Computed ionisation energy and mean nearest-neighbour distance of sheets that contain bismuth

I ran PBEsol calculations in VASP for 10 sheets that contain bismuth, and the table collects the resulting ionisation energy and mean nearest-neighbour distance.

| crystal | ionisation energy (eV) | mean nearest-neighbour distance (Å) |
|---|---|---|
| BiSbN2F2 | 6.4 | 2.076 |
| BiPS3 | 5.6 | 2.346 |
| MnBi2S4 | 5.5 | 2.649 |
| BiSb3Se2S4 | 5.9 | 2.682 |
| Bi4Sb2S9 | 5.9 | 2.713 |
| Bi4Sb2Se9 | 5.6 | 2.843 |
| BiSb5Te6Se3 | 5.0 | 2.970 |
| Bi3SbTe4Se2 | 5.4 | 2.974 |
| CdBiSbTe4 | 5.0 | 2.999 |
| Bi4Sb2Te9 | 5.2 | 3.037 |

Crystals with a higher ionisation energy tend to have a smaller mean nearest-neighbour distance, though this is a tendency rather than a strict rule. An example that does not fit is BiSb3Se2S4 against BiPS3: 5.9 eV against 5.6 eV in ionisation energy, but 2.682 Å against 2.346 Å in mean nearest-neighbour distance, so the mean nearest-neighbour distance of BiSb3Se2S4 is larger.